Here we have calculated the Fermi velocity and density of states near the Fermi level for 11 crystals that contain germanium, using PBEsol as the method and FLEUR MaX-R8.1 as the program, and collected the results in a table. The mean atomic mass in the table is not a result of the calculations. It follows directly from the chemical formula.

| crystal | mean atomic mass (u) | mean Fermi velocity (×10⁵ m/s) | DOS within 0.2 eV of the Fermi level (states/eV per atom) |
|---|---|---|---|
| Ca2AuGe (Amm2) | 87.4 | 3.717 | 0.630 |
| LiNi2Ge (Heusler) | 49.2 | 4.832 | 0.621 |
| Hf2GeSn (R3m) | 137.1 | 2.747 | 0.592 |
| TaGe2Sb (R3m) | 112.0 | 3.892 | 0.544 |
| PdGe (I-4m2) | 89.5 | 6.509 | 0.513 |
| NiGe (NiAs type) | 65.7 | 6.829 | 0.472 |
| GeC (rock salt) | 42.3 | 6.954 | 0.415 |
| Ta2SiGe (Pmm2) | 115.7 | 6.913 | 0.362 |
| ZrZn2Ge (P4/mmm) | 73.7 | 7.421 | 0.315 |
| Pd2SiGe (P4mm) | 78.4 | 7.514 | 0.250 |
| ZrHfGe2 (P4/mmm) | 103.7 | 4.227 | 0.248 |

Reading down the column, we find that the Fermi velocity is highest for Pd2SiGe, at 7.514 ×10⁵ m/s, and lowest for Hf2GeSn, at 2.747 ×10⁵ m/s. In most cases, the crystal with the higher density of states near the Fermi level of a pair is also the one whose Fermi velocity is lower, so one property tends to fall as the other rises. Not every pair follows the trend, however. GeC has a higher density of states near the Fermi level than ZrHfGe2, with 0.415 states/eV per atom compared with 0.248 states/eV per atom, but its Fermi velocity of 6.954 ×10⁵ m/s is higher than the 4.227 ×10⁵ m/s of ZrHfGe2.